Crystals that contain silicon: calculated product of resistivity and mean free path and density of states near the Fermi level

The following table gathers calculated values of the product of resistivity and mean free path and density of states near the Fermi level for 6 crystals that contain silicon. All of them come from r2SCAN calculations carried out in VASP 6.6.1.

```
crystal  structure  resistivity × mean free path (×10⁻¹⁶ Ω m²)  DOS within 0.2 eV of the Fermi level (states/eV per atom)
TaSiC2         R3m                                        15.8                                                       0.36
WSi2C3        P3m1                                        24.2                                                       0.25
WMoSiGe       Pmm2                                        19.7                                                       0.34
NbSiAs      P4/nmm                                        50.7                                                       0.18
WSiAs       P4/nmm                                        12.7                                                       0.48
Pd4SiGe     P4/mmm                                        11.0                                                       0.32
```

The density of states near the Fermi level spans a range from 0.18 states/eV per atom for NbSiAs to 0.48 states/eV per atom for WSiAs. There is a general tendency for the product of resistivity and mean free path to be smaller where the density of states near the Fermi level is higher. A counterexample is provided by TaSiC2 and Pd4SiGe. With a density of states near the Fermi level of 0.36 states/eV per atom, TaSiC2 lies above Pd4SiGe at 0.32 states/eV per atom, but its product of resistivity and mean free path, at 15.8 ×10⁻¹⁶ Ω m², is larger than the 11.0 ×10⁻¹⁶ Ω m² found for Pd4SiGe.